# Results for crystals that contain oxygen, band gaps

Below are 8 crystals that contain oxygen with their band gaps. The values were calculated with WC, using GPAW 26.7.0. The structures used here were relaxed beforehand with r2SCAN. The mean atomic mass in the table is not a calculated result. It follows from the formula. Band gaps from WC usually fall below the measured values.

```json
[
  {"crystal": "CdSnO2", "structure": "Pmn2_1", "band gap (eV)": 0.00, "mean atomic mass (u)": 65.8},
  {"crystal": "Co2CuPtO4", "structure": "P2/m", "band gap (eV)": 0.00, "mean atomic mass (u)": 55.1},
  {"crystal": "SrCu2O3", "structure": "Cmmm", "band gap (eV)": 0.00, "mean atomic mass (u)": 43.8},
  {"crystal": "Sr2TiSnO6", "structure": "P4/mmm", "band gap (eV)": 2.88, "mean atomic mass (u)": 43.8},
  {"crystal": "LuYSi2O7", "structure": "C2/c", "band gap (eV)": 4.72, "mean atomic mass (u)": 39.3},
  {"crystal": "Si2GePbO8", "structure": "P3", "band gap (eV)": 1.96, "mean atomic mass (u)": 38.7},
  {"crystal": "TiO2", "structure": "P3_121", "band gap (eV)": 3.42, "mean atomic mass (u)": 26.6},
  {"crystal": "Si3GeO8", "structure": "Pmmm", "band gap (eV)": 4.06, "mean atomic mass (u)": 23.7}
]
```

There is a tendency for the mean atomic mass to be lower in crystals whose band gap is larger. LuYSi2O7 and TiO2 go against this. The band gap of LuYSi2O7 is larger (4.72 eV against 3.42 eV), but its mean atomic mass is higher (39.3 u against 26.6 u).